Below: change in volume per atom and distance to the site's neighbours for 14 point defects in crystals that contain arsenic, as calculated with GFN1-xTB in tblite.

| crystal | crystal structure | defect | change in volume (%) | mean distance to neighbours (Å) |
|---|---|---|---|---|
| In4As3P | P-42m | 8.33% S, +1.6% biaxial strain in the (001) plane | 0.2 | 2.622 |
| GaAs | Cmc2_1 | Si-doped, +1% biaxial strain in the (10-10) plane, cell of 32 atoms | 0.6 | 2.364 |
| In5As2P3 | Cm | 11.1% Sn | 2.3 | 2.771 |
| Al3AsP2 | P3m1 | Ga-doped, cell of 24 atoms | 0.3 | 2.467 |
| AlAs | zinc blende | P-doped, cell of 54 atoms | 0.8 | 2.578 |
| AlGa2As3 | Imm2 | Si-doped, cell of 30 atoms | 0.1 | 2.357 |
| Al2Ga3SbAs4 | R3m | Cd-doped, cell of 30 atoms | 0.7 | 2.677 |
| Al3Ga3As4P2 | P3m1 | 16.7% Si | −0.2 | 2.359 |
| Al3As2P | Imm2 | C-doped, cell of 30 atoms | −3.2 | 2.048 |
| InAs | I-4m2 | 12.5% S, −1% biaxial strain in the (001) plane | 0.6 | 2.603 |
| Al2GaAs3 | Imm2 | Te-doped, cell of 30 atoms | 2.5 | 2.707 |
| Al2AsP | R3m | N-doped, cell of 28 atoms | −3.7 | 2.057 |
| Ga5SbAs4 | Cm | P-doped, cell of 30 atoms | −0.6 | 2.454 |
| Al4Ga2As5P | Cm | Sb-doped, cell of 36 atoms | 0.9 | 2.587 |

- The change in volume per atom was largest for Te-doped Al2GaAs3 (2.5 %) and smallest for N-doped Al2AsP (−3.7 %).
- Crystals with a larger distance to the site's neighbours mostly had a larger change in volume per atom as well.
- In4As3P with 8.33% S and P-doped AlAs were one exception. Although In4As3P with 8.33% S had the larger distance to the site's neighbours (2.622 Å, against 2.578 Å for P-doped AlAs), its change in volume per atom of 0.2 % was smaller than the 0.8 % of P-doped AlAs.